Listed below are 8 crystals of space group I4_1md that contain oxygen together with their maximum zone-centre phonon frequency without LO shift, formation energy and minimum optical phonon frequency. All values were calculated with MACE-MPA-0 using MACE.

```
crystal  max. phonon at Γ, no LO shift (cm⁻¹)  formation energy (eV/atom)  min. optical phonon at Γ (cm⁻¹)
GePbO4                                    681                      -1.300                            13.23
Ba2O3                                     833                      -2.188                            25.98
HfSnO4                                    746                      -2.729                            84.87
TiRuO4                                    719                      -2.111                           109.52
SnSiO4                                    841                      -2.178                           -69.41
IrSnO4                                    687                      -1.305                           100.18
TiSiO4                                    859                      -2.921                           152.85
ScTaO4                                    801                      -3.345                            99.75
```

Formation energy and maximum zone-centre phonon frequency without LO shift tend to run in opposite directions: where the formation energy is higher, the maximum zone-centre phonon frequency without LO shift is mostly lower. An exception is found for SnSiO4 and HfSnO4: the formation energy of SnSiO4 is higher (-2.178 eV/atom against -2.729 eV/atom), yet its maximum zone-centre phonon frequency without LO shift is higher (841 cm⁻¹ against 746 cm⁻¹). The formation energy of GePbO4, -1.300 eV/atom, is the highest value in the table. At the other end, -3.345 eV/atom is obtained for ScTaO4. Imaginary phonon frequencies are given as negative values in this table, and their presence indicates that the structure is not stable as it stands.